For this exercise we computed the band gaps of 16 crystals that contain hafnium with evGW0@r2SCAN, using VASP, and collected the results in the following table. Before these calculations, all structures were relaxed with a different method, r2SCAN. Keep in mind that the mean atomic mass needs no calculation at all: the formula alone determines it.

| crystal | structure | band gap (eV) | mean atomic mass (u) |
|---|---|---|---|
| Hf2GeN4 | P-3m1 | 1.318 | 69.38 |
| HfSnPb2O6 | P4/mmm | 2.682 | 80.76 |
| Hf2InCuO6 | R3 | 2.702 | 63.13 |
| Hf3GeO8 | Cmmm | 2.864 | 61.34 |
| HfPbO3 | cubic perovskite | 2.965 | 86.74 |
| Hf2CN4 | P-3m1 | 3.660 | 60.72 |
| MgHfN2 | P3m1 | 3.706 | 57.70 |
| BaHfAl2O6 | P4/mmm | 3.800 | 46.58 |
| Ba2HfTiO6 | P4/mmm | 3.881 | 59.70 |
| HfTi7O16 | P1 | 4.210 | 32.06 |
| ZrHf2GeO8 | C2/m | 4.450 | 54.07 |
| Zr3HfO8 | R-3m | 5.149 | 48.35 |
| Sr3HfSnO7 | I4mm | 5.172 | 56.00 |
| Ba2ZrHfO6 | Fm-3m | 5.203 | 64.04 |
| Ca3ZrHfO7 | I4mm | 5.227 | 41.83 |
| HfSiO4 | F-43m | 7.430 | 45.10 |

On the whole, the mean atomic mass falls as the band gap rises: where the band gap is larger, the mean atomic mass is usually lower. Contrary to this tendency, Ba2ZrHfO6 has a larger band gap than BaHfAl2O6 (5.203 eV against 3.800 eV), while its mean atomic mass is higher (64.04 u against 46.58 u). The band gap is largest for HfSiO4, at 7.430 eV, and smallest for Hf2GeN4, at 1.318 eV. Ba2ZrHfO6 and Ca3ZrHfO7 have nearly equal band gaps, 5.203 eV and 5.227 eV, yet quite different mean atomic masses, 64.04 u and 41.83 u. For the 3 crystals in the table that contain germanium, the band gap averages 2.877 eV. The other crystals have a mean band gap of 4.291 eV.